Here are mean nearest-neighbour distance and density of states near the Fermi level for 14 crystals that contain copper. None of these are measured. They were calculated with PBEsol in VASP.

| crystal | mean nearest-neighbour distance (Å) | DOS within 0.2 eV of the Fermi level (states/eV per atom) |
|---|---|---|
| Ni2Cu2Rh (I4/mmm) | 2.4710 | 1.44 |
| CuPt2 (I4/mcm) | 2.4759 | 1.07 |
| MgCdCu2O4 (Pm) | 1.9680 | 0.67 |
| AlCuRu (Fmmm) | 2.3639 | 0.59 |
| CuPt2Pb (Heusler) | 2.7665 | 0.54 |
| ZnCdCu2O4 (P4/mmm) | 2.1831 | 0.49 |
| Al2NiCu (R3m) | 2.4669 | 0.46 |
| InCu2Au2Bi (I4mm) | 2.6783 | 0.33 |
| NiCu7 (Fm-3m) | 2.5108 | 0.32 |
| In2Cu3Ag (P3m1) | 2.6344 | 0.32 |
| MnGaCu2Se4 (I-4) | 2.3889 | 0.32 |
| Zn4Cu2AuPt (Pmmm) | 2.6117 | 0.27 |
| Al2CuB6 (C2/m) | 1.9316 | 0.18 |
| SrCuH3 (cubic perovskite) | 2.0070 | 0.05 |

There is no clear link between density of states near the Fermi level and mean nearest-neighbour distance in these data. The density of states near the Fermi level ranges from 0.05 states/eV per atom for SrCuH3 to 1.44 states/eV per atom for Ni2Cu2Rh.